All 7 point defects in crystals that contain aluminium in the table were run with r2SCAN in GPAW 26.7.0, and the columns give defect formation energy and maximum gap near the Fermi level.

```
crystal     crystal structure                                                    defect  defect formation energy (eV)  max. gap near the Fermi level (eV)
Al8Te4SeS3                  –  Se-on-Te antisite (site 1 of 2), sheet, cell of 32 atoms                        −1.011                                1.73
Al4As3P                  Pmm2                        As-on-P antisite, cell of 32 atoms                         0.230                                1.70
Al3As2P                 I-4m2                         Al interstitial, cell of 31 atoms                         4.381                                1.54
Al2InN3                  P3m1                 N vacancy (site 3 of 6), cell of 47 atoms                         1.734                                1.31
Al2GaAs3                   Cm                As vacancy (site 3 of 6), cell of 35 atoms                         4.138                                0.78
Al3Sb2As                 Imm2                              Sb vacancy, cell of 29 atoms                         3.910                                0.76
InAlN2                   P3m1                In vacancy (site 1 of 3), cell of 35 atoms                         5.858                                0.25
```

The largest maximum gap near the Fermi level in the table belongs to the Se-on-Te antisite in Al8Te4SeS3 at 1.73 eV, and the smallest to the In vacancy in InAlN2 at 0.25 eV. In general, a larger maximum gap near the Fermi level goes with a lower defect formation energy in this table. Compare the Al interstitial in Al3As2P with the Sb vacancy in Al3Sb2As: the Al interstitial in Al3As2P has the larger maximum gap near the Fermi level, 1.54 eV against 0.76 eV, while its defect formation energy of 4.381 eV is higher than the 3.910 eV of the Sb vacancy in Al3Sb2As. Each defect is neutral, and the energies assume atoms are exchanged with the pure elements.